For 7 crystals of space group Imm2 that contain nitrogen, the table gives estimated Vickers hardness and lattice parameter a. Everything in it was computed with GFN1-xTB in tblite 0.8.0. The mean atomic mass doesn't come out of the calculations at all. It is fixed by the formula.

| crystal | estimated Vickers hardness (GPa) | a (Å) | mean atomic mass (u) |
|---|---|---|---|
| B3PN2 | 34.77 | 2.8138 | 15 |
| B3P2N | 25.56 | 3.0332 | 18 |
| B7As2P3N2 | 20.69 | 3.1153 | 25 |
| Al5AsP3N | 5.22 | 3.8345 | 32 |
| Ga5As4N | 4.93 | 3.9742 | 66 |
| Al7As2P3N2 | 4.83 | 3.8008 | 33 |
| In5AsP3N | 3.20 | 4.1254 | 76 |

As a rule, a higher mean atomic mass goes along with a lower estimated Vickers hardness in this table, though it doesn't hold for every pair. Ga5As4N and Al7As2P3N2 go against it. The mean atomic mass of Ga5As4N is higher than that of Al7As2P3N2 (66 u and 33 u), but the estimated Vickers hardness of Ga5As4N is higher: 4.93 GPa compared with 4.83 GPa. The 3 crystals that contain boron have a mean estimated Vickers hardness of 27.01 GPa. The rest come to 4.54 GPa. These results don't settle whether all of the crystals can be made. Some are known only from calculations.